Maximum shift of a host atom and outward shift of the neighbours computed for tantalum vacancies in crystals that contain oxygen

We calculate the maximum shift of a host atom and outward shift of the neighbours of 7 tantalum vacancies in crystals that contain oxygen with PBEsol in Quantum ESPRESSO, and the following table reports the results.

| crystal | crystal structure | defect | max. shift of a host atom (Å) | mean outward shift of neighbours (Å) |
|---|---|---|---|---|
| Ta2O5 | Cmmm | Ta vacancy, cell of 27 atoms | 1.3 | -0.1 |
| ScTaO4 | Pc | Ta vacancy, cell of 23 atoms | 1.0 | 0.0 |
| Ta3NbO10 | Amm2 | Ta vacancy (site 2 of 3), cell of 27 atoms | 0.9 | -0.1 |
| Li2TaNbO6 | R3 | Ta vacancy, cell of 39 atoms | 0.6 | 0.3 |
| TaNbO5 | Pmc2_1 | Ta vacancy, cell of 27 atoms | 0.5 | 0.1 |
| KTaO3 | cubic perovskite | Ta vacancy, cell of 34 atoms | 0.2 | 0.1 |
| K2TaNbO6 | Fm-3m | Ta vacancy, cell of 39 atoms | 0.1 | 0.1 |

Crystals with a larger maximum shift of a host atom mostly have a smaller outward shift of the neighbours. One exception concerns the Ta vacancy in Li2TaNbO6 and the Ta vacancy in KTaO3: the Ta vacancy in Li2TaNbO6 has the larger maximum shift of a host atom, 0.6 Å compared with 0.2 Å, but its outward shift of the neighbours, 0.3 Å, is larger than the 0.1 Å of the Ta vacancy in KTaO3. Among these crystals, the Ta vacancy in Ta2O5 has the largest maximum shift of a host atom, 1.3 Å, and the Ta vacancy in K2TaNbO6 the smallest, 0.1 Å.